**Point defects in crystals that contain silicon: change in volume per atom, density of states near the Fermi level and distance to the site's neighbours**

Here we collect the change in volume per atom, density of states near the Fermi level and distance to the site's neighbours of 7 point defects in crystals that contain silicon. Every value was calculated with PBEsol, using Quantum ESPRESSO.

```
crystal     crystal structure                      defect  change in volume (%)  DOS within 0.4 eV of the Fermi level (states/eV per atom)  mean distance to neighbours (Å)
HfSiO                  P4/nmm  Se-doped, cell of 24 atoms                   9.8                                                      0.238                            2.631
Si3C                    P-4m2                      25% As                   9.4                                                      0.156                            2.352
TiCoSi                  P-62m                    16.7% As                   0.9                                                      0.751                            2.439
ZrTiSi2                Pmc2_1                    12.5% Nb                  -1.0                                                      0.380                            2.694
RuSi                CsCl type                    12.5% Pd                   1.6                                                      0.358                            2.558
WSiGe                    Pmmn                      25% Zr                   4.6                                                      0.254                            2.745
ZrTi2NbSi4                 Pm                    6.25% Ge                   0.5                                                      0.438                            2.633
```

Looking down the density of states near the Fermi level column, the largest value belongs to TiCoSi with 16.7% As (0.751 states/eV per atom) and the smallest to Si3C with 25% As (0.156 states/eV per atom). If you sort the crystals by density of states near the Fermi level, the change in volume per atom generally falls as you go, if not at every single step.

Not every crystal fits, though. TiCoSi with 16.7% As has a higher density of states near the Fermi level than ZrTiSi2 with 12.5% Nb (0.751 states/eV per atom against 0.380 states/eV per atom), yet a larger change in volume per atom (0.9 % against -1.0 %). If we split the table, the 3 crystals that contain titanium come to a mean density of states near the Fermi level of 0.523 states/eV per atom, against 0.252 states/eV per atom for all others.